Crystals of space group P6_3/mmc: calculated density, mean nearest-neighbour distance and formation energy

Using AM05 as implemented in VASP, we computed the density, mean nearest-neighbour distance and formation energy of 8 crystals of space group P6_3/mmc. The table below summarizes these values. The mean atomic mass is included for reference and is obtained from the formula alone, not from the calculations.

| crystal | density (g/cm³) | mean nearest-neighbour distance (Å) | mean atomic mass (u) | formation energy (eV/atom) |
|---|---|---|---|---|
| Nb2PC | 7.1 | 2.30 | 57 | -0.83 |
| Nb2AsC | 8.0 | 2.33 | 68 | -0.69 |
| Pt2Si | 16.0 | 2.50 | 139 | -0.51 |
| Ta3RuC2 | 14.6 | 2.26 | 111 | -0.49 |
| HfTa3C2 | 14.7 | 2.33 | 124 | -0.49 |
| Nb2SbC | 8.5 | 2.38 | 80 | -0.46 |
| Ti2Al | 4.2 | 2.65 | 41 | -0.32 |
| LiSnPb | 7.2 | 3.10 | 111 | -0.11 |

In general, the mean nearest-neighbour distance is larger where the formation energy is higher, although the trend is not strict. An exception is Ta3RuC2: its formation energy is higher than that of Nb2AsC (-0.49 eV/atom against -0.69 eV/atom), yet its mean nearest-neighbour distance is smaller (2.26 Å against 2.33 Å). The largest mean nearest-neighbour distance in the table belongs to LiSnPb (3.10 Å), and the smallest belongs to Ta3RuC2 (2.26 Å).